For 10 crystals of space group P2_1/m that contain tellurium I computed the mean nearest-neighbour distance and lattice parameter b with r2SCAN+D3(BJ) in VASP. The table gives the results.

| crystal | mean nearest-neighbour distance (Å) | b (Å) |
|---|---|---|
| BiSbTe3 | 3.018 | 4.334 |
| Sb4Te3S3 | 2.657 | 4.044 |
| ZrTe3 | 2.899 | 3.933 |
| HfTeSe | 2.729 | 3.862 |
| NbBiTe4 | 2.860 | 3.732 |
| Ti2Te3Se | 2.688 | 3.698 |
| TiTeSe | 2.613 | 3.651 |
| WMoTe4 | 2.738 | 3.498 |
| Re2Te3Se | 2.599 | 3.407 |
| Mo2TeSe2S | 2.492 | 3.326 |

Crystals with a larger lattice parameter b mostly have a larger mean nearest-neighbour distance as well. Sb4Te3S3 and NbBiTe4 go against this. Sb4Te3S3 has the larger lattice parameter b of the two (4.044 Å against 3.732 Å), but its mean nearest-neighbour distance of 2.657 Å is smaller than the 2.860 Å of NbBiTe4.